# Table of maximum shift of a host atom and maximum atomic spin moment: copper interstitials

The table below lists the maximum shift of a host atom and maximum atomic spin moment of 11 copper interstitials. I calculated all values with r2SCAN in VASP.

| crystal | crystal structure | defect | max. shift of a host atom (Å) | max. spin moment of an atom (μB) |
|---|---|---|---|---|
| Cs2SiF6 | Fm-3m | Cu interstitial, cell of 37 atoms | 0.0 | 0.333 |
| CaBr2 | P4_2/mnm | Cu interstitial, cell of 25 atoms | 0.3 | 0.251 |
| CaZnF4 | I4_1/a | Cu interstitial, cell of 25 atoms | 0.9 | 0.212 |
| ZrHfTiGeO8 | I-4 | Cu interstitial, cell of 25 atoms | 0.4 | 0.791 |
| Si3GeO8 | C2 | Cu interstitial, cell of 25 atoms | 0.9 | 0.325 |
| TiC | zinc blende | Cu interstitial, cell of 55 atoms | 0.1 | 0.038 |
| CsMgCl3 | P6_3/mmc | Cu interstitial, cell of 31 atoms | 0.3 | 0.281 |
| PbCl2 | fluorite | Cu interstitial, cell of 25 atoms | 1.3 | 0.241 |
| Mg2TiGeO6 | R3 | Cu interstitial, cell of 41 atoms | 0.3 | 0.381 |
| AlCuCl4 | P-42c | Cu interstitial, cell of 25 atoms | 0.8 | 0.170 |
| MnH4Cl2O2 | C2/m | Cu interstitial, cell of 37 atoms | 1.1 | 4.404 |

I find the largest maximum shift of a host atom for the Cu interstitial in PbCl2 (1.3 Å) and the smallest for the Cu interstitial in Cs2SiF6 (0.0 Å). No clear tendency links the maximum shift of a host atom to the maximum atomic spin moment among these crystals. Of the crystals in the table, 4 contain chlorine. Their mean maximum shift of a host atom is 0.9 Å, against 0.4 Å for the remaining ones.